A table of crystals that contain boron with their formation energy and volume per atom

We start from a table of 14 crystals that contain boron. The columns give the formation energy and volume per atom, which were obtained from PBE calculations run in VASP. Note the difference in kind here: the mean atomic mass comes from the formula alone, not from the calculations.

```
crystal	structure	formation energy (eV/atom)	volume per atom (Å³)	mean atomic mass (u)
Sc8AlBN10	R-3m	-1.44	10.6	27
Sc2BN3	Immm	-0.67	9.9	24
Ta7Co6B8	P6/m	-0.63	10.7	81
Sc2BC2	I4/mmm	-0.62	11.9	25
Sc3Ni20B6	Fm-3m	-0.44	10.3	47
Mg2MnIr5B2	P4/mbm	-0.43	13.1	109
La3Ni13B2	P6/mmm	-0.37	13.5	67
Sm2Fe4NiB4	C2/m	-0.34	12.4	57
YMn12B6	R-3m	-0.27	10.3	43
Al3B2As3P2	R3m	-0.19	18.7	39
GaB2P3	P3m1	-0.18	14.5	31
Lu2Co17B3	R-3m	-0.09	11.7	63
BSbP2	R3m	0.22	19.4	49
Dy3Cr3B	Fdd2	0.43	18.7	93
```

There is a clear tendency here: where the formation energy is higher, the volume per atom is usually larger too. Compare YMn12B6 and Sc2BC2. YMn12B6 has the higher formation energy, -0.27 eV/atom against -0.62 eV/atom. But its volume per atom, 10.3 Å³, is smaller than the 11.9 Å³ of Sc2BC2. Splitting the table helps here. The 3 crystals that contain phosphorus average 17.5 Å³ in volume per atom, while the rest average 12.1 Å³.